# Table of minimum direct gap and electron affinity: films with (010) faces

This table holds the minimum direct gap and electron affinity of 15 films with (010) faces, calculated with PBEsol in GPAW. I did not relax the structures with the method used for these numbers. They were relaxed with PBE first.

| crystal | crystal structure | film | minimum direct gap (eV) | electron affinity (eV) |
|---|---|---|---|---|
| AlGa3AsP3(010) | Cm | 5.9 Å | 0.5 | 4.9 |
| Zn2Cd2Hg2Te3S3(010) | – | 9 Å, S at the surface | 0.7 | 4.9 |
| Al2GaAsP2(010) | Imm2 | 5.9 Å | 0.7 | 5.0 |
| AlIn2As3(010) | Cc | 12.8 Å | 0.9 | 4.1 |
| TiSnO4(010) | Cmmm | 10.1 Å | 1.3 | 5.9 |
| YScInN3(010) | – | 7 Å, Y at the surface | 1.3 | 2.8 |
| BeCd2Se2S(010) | Imm2 | 12.3 Å | 1.3 | 4.2 |
| SnSiO4(010) | Cmmm | 13.0 Å | 1.4 | 5.9 |
| Al2AsP(010) | Cm | 11.9 Å | 1.4 | 4.5 |
| Zn3Te2S(010) | Cm | 6.3 Å | 1.6 | 3.7 |
| AlGaInP3(010) | Imm2 | 4.0 Å | 1.7 | 3.9 |
| Ta2O5(010) | Cmmm | 19.7 Å | 1.7 | 5.0 |
| AlGa2InP4(010) | Cm | 7.9 Å | 1.9 | 3.9 |
| AlBN2(010) | Cm | 6.7 Å | 1.9 | 3.1 |
| MgTi2O5(010) | Cmcm | 9.8 Å | 2.6 | 5.2 |

Among the entries, 4 crystals contain oxygen. Their mean electron affinity is 5.5 eV, while the others average 4.1 eV. Set side by side, the minimum direct gaps and electron affinities of these crystals show no clear pattern.